For 7 films that contain sulfur, the table reports the electron affinity, minimum direct gap and ionisation energy. These are calculated values: VASP was used with HSE03 throughout. The crystal structures had been relaxed with r2SCAN before these calculations were made.

\begin{tabular}{lrrrrr}
\hline
crystal & crystal structure & film & electron affinity (eV) & minimum direct gap (eV) & ionisation energy (eV) \\
\hline
Na2S(111) & antifluorite & 7.5 Å & 1.467 & 3.1 & 4.541 \\
SnPb4TeS4(11-20) & R3m & 4.2 Å & 3.065 & 1.8 & 4.813 \\
Cd2HgTeS2(11-20) & P3m1 & 4.3 Å & 3.527 & 2.5 & 6.010 \\
SnPb4Te3S2(11-20) & R-3m & 8.8 Å & 3.527 & 1.5 & 4.923 \\
CuInS2(110) & I-42d & 3.9 Å & 3.696 & 2.3 & 5.947 \\
CdHgSeS(11-20) & R3m & 8.5 Å & 4.393 & 1.7 & 6.087 \\
ZrSnS4(110) & Imma & 7.7 Å & 5.113 & 1.6 & 6.653 \\
\hline
\end{tabular}

There is a tendency, with some exceptions, for the ionisation energy to be higher in crystals where the electron affinity is larger. CuInS2(110) and Cd2HgTeS2(11-20) go against this tendency. The electron affinity of CuInS2(110) (3.696 eV) is larger than that of Cd2HgTeS2(11-20) (3.527 eV), yet its ionisation energy (5.947 eV) is lower than the ionisation energy of Cd2HgTeS2(11-20) (6.010 eV). ZrSnS4(110) has the largest electron affinity in this set, 5.113 eV, while Na2S(111) has the smallest, 1.467 eV.